## Crystals that contain nitrogen: elastic constant C12, elastic constant C33 and elastic constant C11

This entry collects 15 crystals that contain nitrogen. For each one, the elastic constant C12, elastic constant C33 and elastic constant C11 were calculated with PET-OMAD-S, and the runs were done in UPET.

| crystal | structure | C12 (GPa) | C33 (GPa) | C11 (GPa) |
|---|---|---|---|---|
| HgSnAsN | R3m | 79.3 | 109.5 | 62.47 |
| GaIn2N3 | I-4m2 | 64.0 | 193.9 | 245.95 |
| Zr2Nb2MoN5 | R3m | 163.5 | 218.7 | 374.73 |
| YMo4N5 | P4/mmm | 121.3 | 232.1 | 132.21 |
| Al5InP3N3 | P3m1 | 69.2 | 234.5 | 157.92 |
| TiAlN | I-4m2 | 128.2 | 244.9 | 238.30 |
| Zr5SiN8 | R-3m | 201.9 | 293.2 | 306.82 |
| HfTiN2 | R3m | 144.9 | 319.7 | 309.77 |
| Sc3InN4 | I4/mmm | 107.0 | 351.8 | 356.99 |
| V6PN2 | P312 | 157.4 | 351.9 | 327.21 |
| Sc4In3N7 | R-3m | 105.4 | 368.4 | 376.08 |
| Zr5C2N3 | R-3m | 125.9 | 386.9 | 417.35 |
| ZrV2N3 | I4/mmm | 249.8 | 426.3 | 454.65 |
| NbAuN2 | R-3m | 110.0 | 499.0 | 293.35 |
| ZrTi2W3N6 | P3m1 | 164.8 | 641.7 | 514.74 |

There is a general tendency for a higher elastic constant C11 to go with a higher elastic constant C33. Do not expect it to hold for every pair. Compare Zr2Nb2MoN5 with NbAuN2. The elastic constant C11 is 374.73 GPa for Zr2Nb2MoN5 and 293.35 GPa for NbAuN2, so Zr2Nb2MoN5 has the higher elastic constant C11. Even so, its elastic constant C33 is lower: 218.7 GPa against 499.0 GPa. At 514.74 GPa, ZrTi2W3N6 tops the table in elastic constant C11, while HgSnAsN sits at the bottom with 62.47 GPa. The 5 crystals that contain zirconium have a mean elastic constant C11 of 413.66 GPa. The others average 250.03 GPa.